Minimum optical phonon frequency, density of states near the Fermi level, mean nearest-neighbour distance and maximum zone-centre phonon frequency without LO shift of crystals that contain nickel

Below you'll find minimum optical phonon frequency, density of states near the Fermi level, mean nearest-neighbour distance and maximum zone-centre phonon frequency without LO shift for 9 crystals that contain nickel. These are calculated values. I used CP2K 2026.2 with LDA.

| crystal | min. optical phonon at Γ (cm⁻¹) | DOS within 0.2 eV of the Fermi level (states/eV per atom) | mean nearest-neighbour distance (Å) | max. phonon at Γ, no LO shift (cm⁻¹) |
|---|---|---|---|---|
| NiSnSb (half-Heusler) | 123.8 | 0.607 | 2.693 | 142 |
| NiTe2 (CdI2 type) | 87.1 | 0.533 | 2.561 | 226 |
| Ni3Sb (P6_3/mmc) | 103.9 | 0.803 | 2.529 | 276 |
| FeNi (P4/mmm) | 214.8 | 0.601 | 2.443 | 311 |
| NiGe2 (fluorite) | 177.6 | 0.353 | 2.427 | 206 |
| Al2CoNi (P4/mmm) | 193.4 | 0.544 | 2.425 | 397 |
| Ni3P (Cu3Au type) | 141.7 | 0.940 | 2.417 | 328 |
| Al2GaNi2 (P3m1) | 159.0 | 0.260 | 2.383 | 373 |
| CoNiO2 (R-3m) | 195.8 | 0.544 | 1.801 | 754 |

Crystals with a higher maximum zone-centre phonon frequency without LO shift mostly have a smaller mean nearest-neighbour distance. It's a tendency, not a rule. It doesn't hold for every pair. Ni3Sb has a maximum zone-centre phonon frequency without LO shift of 276 cm⁻¹ and NiGe2 one of 206 cm⁻¹. Still, the mean nearest-neighbour distance of Ni3Sb (2.529 Å) is larger than that of NiGe2 (2.427 Å).